So far, 8 crystals that contain platinum have been calculated with rSCAN in GPAW 26.7.0, and their density of states near the Fermi level and Fermi velocity are listed in the table. Before these calculations, all structures were relaxed with PBE+D3(BJ). Only the mean atomic mass does not come from the calculations, since it follows directly from the formula.

```
crystal	structure	DOS within 0.2 eV of the Fermi level (states/eV per atom)	mean Fermi velocity (×10⁵ m/s)	mean atomic mass (u)
PtPb2	I4/mmm	0.6	7.839	203
PtSb2	I4/mmm	0.4	7.856	146
PtBi2	I4/mmm	0.4	8.275	204
PtAs2	I4/mmm	0.4	7.197	115
PtTeSe	P3m1	0.3	5.458	134
PtTe2	CdI2 type	0.4	5.945	150
PtSe2	CdI2 type	0.2	4.547	118
PtSn2	I4/mmm	0.5	9.027	144
```

Where the Fermi velocity is higher, the density of states near the Fermi level is usually higher too. For PtBi2 and PtPb2, things go the other way: PtBi2 leads in Fermi velocity with 8.275 ×10⁵ m/s against 7.839 ×10⁵ m/s, but its density of states near the Fermi level is lower, at 0.4 states/eV per atom compared with 0.6 states/eV per atom. For PtPb2 and PtSb2, the Fermi velocity is about the same (7.839 ×10⁵ m/s, 7.856 ×10⁵ m/s), while the density of states near the Fermi level differs clearly (0.6 states/eV per atom, 0.4 states/eV per atom).